### Point defects in crystals that contain sulfur: calculated maximum shift of a host atom and maximum gap near the Fermi level

Using VASP at the PBEsol level, I obtained the maximum shift of a host atom and maximum gap near the Fermi level for 17 point defects in crystals that contain sulfur, as tabulated below.

| crystal | crystal structure | defect | max. shift of a host atom (Å) | max. gap near the Fermi level (eV) |
|---|---|---|---|---|
| Zn4Te3S | P-43m | Te-on-Zn antisite, cell of 32 atoms | 0.7 | 0.689 |
| AlPS4 | I-4 | S vacancy, cell of 29 atoms | 0.6 | 2.178 |
| CdZnS2 | P3m1 | Cd-on-Zn antisite, cell of 36 atoms | 0.2 | 1.319 |
| SiGeS2O2 | C2 | Li interstitial, cell of 25 atoms | 0.3 | 1.282 |
| Zn3Cd3SeS5 | P3m1 | S vacancy (site 3 of 5), cell of 35 atoms | 0.8 | 1.188 |
| Cd2SeS | P3m1 | S-on-Cd antisite (next to 4 S), cell of 32 atoms | 0.1 | 0.604 |
| CsLuS2 | P6_3/mmc | S vacancy, cell of 31 atoms | 0.1 | 1.259 |
| Mg3Zn3CdHg5S12 | P31m | S vacancy (site 4 of 6), cell of 23 atoms | 0.6 | 1.154 |
| BaNa4S2Br2 | P4/mmm | O interstitial, cell of 37 atoms | 0.4 | 2.076 |
| K3Na3B2S6 | P-1 | B-on-S antisite (site 1 of 3), cell of 28 atoms | 0.9 | 0.658 |
| Cd4Se3S | P3m1 | S interstitial, cell of 33 atoms | 1.2 | 0.448 |
| Cd4Te2SeS | Pmm2 | Se-on-Te antisite, cell of 32 atoms | 0.1 | 0.394 |
| Rb4MoS4 | P-43m | Rb vacancy, cell of 35 atoms | 0.5 | 1.711 |
| Zn2SeS | P-4m2 | S-on-Se antisite, cell of 32 atoms | 0.1 | 1.567 |
| Cd5Te2SeS2 | R3m | Te vacancy (site 1 of 2), cell of 29 atoms | 0.7 | 0.243 |
| Zn3SeS2 | R3m | S vacancy (site 1 of 2), cell of 23 atoms | 0.6 | 1.310 |
| Sn3Se2S4 | – | Se-on-S antisite (site 3 of 4), sheet, cell of 27 atoms | 0.0 | 0.960 |

Sorting the crystals by maximum gap near the Fermi level reveals no clear pattern in the maximum shift of a host atom. The mean maximum gap near the Fermi level is 0.442 eV for the 3 crystals that contain tellurium and 1.265 eV for those that do not. At the upper end of the maximum gap near the Fermi level values lies the S vacancy in AlPS4 with 2.178 eV. At the lower end lies the Te vacancy in Cd5Te2SeS2 with 0.243 eV.